The volume per atom, density, formation energy and minimum direct gap of crystals that contain zinc from calculation

For 7 crystals that contain zinc, the volume per atom, density, formation energy and minimum direct gap were computed with SIESTA using LDA. The values are collected in the table below.

```
crystal,structure,volume per atom (Å³),density (g/cm³),formation energy (eV/atom),minimum direct gap (eV)
NaZnHCl2,Pmmm,16.119,3.302,-1.18,3.296
Mg2Zn3TeS4,R3m,21.582,3.852,-0.98,0.200
NaZnHBr2,Pmmm,18.689,4.428,-1.03,2.313
Zn5TeSe4,I-4m2,22.533,5.677,-0.49,1.180
ZnInAsTe,R3m,27.853,5.704,-0.24,0.256
ZnSnN2,Pna2_1,13.178,6.682,-0.43,0.387
ZnCd2Hg2Te5,Imm2,32.301,6.834,-0.20,0.173
```

The largest minimum direct gap in the table, 3.296 eV, belongs to NaZnHCl2, whereas ZnCd2Hg2Te5 has the smallest, 0.173 eV. A higher formation energy generally goes along with a smaller minimum direct gap in this table. The tendency is not without exceptions. Thus ZnSnN2 has a higher formation energy than Mg2Zn3TeS4 (-0.43 eV/atom against -0.98 eV/atom), yet its minimum direct gap is larger: 0.387 eV compared with 0.200 eV. Taken together, the 4 crystals that contain tellurium reach a mean minimum direct gap of 0.452 eV. For the remaining crystals the mean is 1.999 eV.